### Point defects in crystals that contain sulfur: change in volume per atom, distance to the site's neighbours and substitution energy

Table of change in volume per atom, distance to the site's neighbours and substitution energy for 12 point defects in crystals that contain sulfur. The calculations were done in the unnamed plane-wave code with PBE.

| crystal | crystal structure | defect | change in volume (%) | mean distance to neighbours (Å) | substitution energy (eV) |
|---|---|---|---|---|---|
| Mg3ZnHg2S6 | P3m1 | Li-doped, cell of 36 atoms | -1.77 | 2.42 | -1.062 |
| Ta3S2 | Aem2 | Ti-doped, cell of 40 atoms | -0.13 | 2.43 | -0.360 |
| AlAgSeS | R3m | As-doped, +3% biaxial strain in the (0001) plane, cell of 28 atoms | 0.16 | 2.55 | 0.743 |
| HfSeS | R3m | P-doped, cell of 24 atoms | -1.21 | 2.60 | 2.167 |
| MnCd2S3 | P3m1 | Se-doped, cell of 24 atoms | 1.13 | 2.61 | 0.209 |
| TiSn3S8 | R-3m | Sb-doped, cell of 48 atoms | 0.23 | 2.61 | 0.533 |
| Cd2SeS | Pm | As-doped, cell of 32 atoms | -0.11 | 2.63 | 2.028 |
| LaMo6S8 | R-3 | Br-doped, cell of 30 atoms | 2.02 | 2.69 | 0.707 |
| Sb4Te4SeS | P1 | As-doped, cell of 30 atoms | -3.45 | 2.78 | 0.626 |
| Zn3CdTe2SeS | Cm | Cl-doped, cell of 32 atoms | 3.18 | 2.89 | 0.705 |
| Ag2S | Cmcm | I-doped, cell of 24 atoms | 4.95 | 3.00 | 1.038 |
| Pb4TeSeS2 | R3m | Br-doped, cell of 32 atoms | 1.10 | 3.25 | 0.073 |

- In this table, distance to the site's neighbours and substitution energy don't show any clear relation.
- Among the crystals, 6 contain selenium. Their mean substitution energy is 1.057 eV, against 0.177 eV for the remaining ones.
- P-doped HfSeS and Sb-doped TiSn3S8 have nearly the same distance to the site's neighbours (2.60 Å and 2.61 Å) but clearly different substitution energies: 2.167 eV and 0.533 eV.

The defect energies listed are for neutral defects, with the pure elements as the source and sink of atoms.